## Calculated lattice parameter c and volume per atom of crystals of space group I-4 that contain selenium

Here we compare 12 crystals of space group I-4 that contain selenium in terms of their lattice parameter c and volume per atom. The values were computed with MACE-MPA-0+D3(BJ), using MACE. The mean atomic mass is included for reference. It comes from the formula, not from the calculations.

```
crystal       c (Å)  mean atomic mass (u)  volume per atom (Å³)
Al2CuAgSe4  10.9793                  67.7                 22.83
NaLiIn2Se4  11.4776                  71.9                 27.82
Cu2HgSiSe4  11.2190                  84.0                 22.49
LiGa2AgSe4  10.8456                  71.3                 23.74
GaInCdSe4   11.3809                  87.5                 27.04
LiIn2AuSe4  11.6959                  93.7                 26.30
Hg2SnSe4    11.6202                 119.4                 28.21
In2CdSe4    11.6918                  94.0                 28.74
NaAl2AgSe4  10.0773                  62.6                 24.86
LiIn2CuSe4  11.6898                  77.0                 24.77
Ga2CuAgSe4  11.1246                  78.3                 23.19
In2CuAgSe4  11.8645                  89.6                 26.05
```

There is a general tendency for the lattice parameter c to be larger where the mean atomic mass is higher. One exception is GaInCdSe4: its mean atomic mass of 87.5 u is higher than that of LiIn2CuSe4 (77.0 u), but its lattice parameter c, 11.3809 Å, is smaller than the 11.6898 Å of LiIn2CuSe4. The lattice parameter c spans a range from 10.0773 Å for NaAl2AgSe4 to 11.8645 Å for In2CuAgSe4.